For this exercise we take 18 crystals of four elements and tabulate their effective hole mass and band gap, values that were calculated with LDA using CP2K. The calculations were done on structures relaxed beforehand with a separate method, PBEsol. The mean atomic mass in the table is not a result of the calculations but follows directly from the formula.

| crystal | mean atomic mass (u) | hole mass (mₑ) | band gap (eV) |
|---|---|---|---|
| Ti2CdSnO6 (R3) | 42.3 | 2.74 | 1.38 |
| Cu2BiSbS4 (Pmn2_1) | 73.3 | 2.69 | 0.47 |
| Ga2InBiO6 (R3) | 55.9 | 1.71 | 1.49 |
| Na5AlSe2S2 (P2_1) | 36.4 | 1.55 | 2.13 |
| ZrTiZn2O6 (R3) | 36.6 | 1.54 | 2.63 |
| ScAl4InN6 (Cm) | 29.3 | 1.12 | 2.53 |
| Cu4Bi3SbS8 (Pm) | 78.7 | 1.05 | 0.35 |
| Cs4IClF2 (P4/mbm) | 91.5 | 1.01 | 3.70 |
| ZnHgPb2S4 (Cm) | 101.1 | 1.01 | 0.56 |
| Sc2AlBiO6 (P-6m2) | 42.2 | 0.74 | 1.81 |
| Sc5GaInN7 (Cm) | 36.2 | 0.65 | 0.67 |
| Zn2GaAgO4 (P2/m) | 46.5 | 0.58 | 0.63 |
| ScAlIn2N4 (P3m1) | 44.7 | 0.56 | 1.00 |
| Na5InSe2S2 (P2_1) | 45.2 | 0.52 | 1.51 |
| YSc2Al3N6 (Cm) | 28.7 | 0.51 | 0.83 |
| Sc3AlInN5 (Imm2) | 34.7 | 0.48 | 0.72 |
| YScInN3 (I4mm) | 48.5 | 0.38 | 0.51 |
| Al2GaInP4 (Cm) | 45.3 | 0.27 | 1.38 |

Sorting the crystals by effective hole mass leaves the band gap scattered, so within this table the two are not clearly related. If we split the table, the 7 crystals that contain scandium come to a mean effective hole mass of 0.63 mₑ, and the remaining ones to 1.33 mₑ. The effective hole mass is largest for Ti2CdSnO6, at 2.74 mₑ, and smallest for Al2GaInP4, at 0.27 mₑ.

It should be kept in mind that such calculations cannot tell us whether every one of these crystals can be made. Some are known only on paper.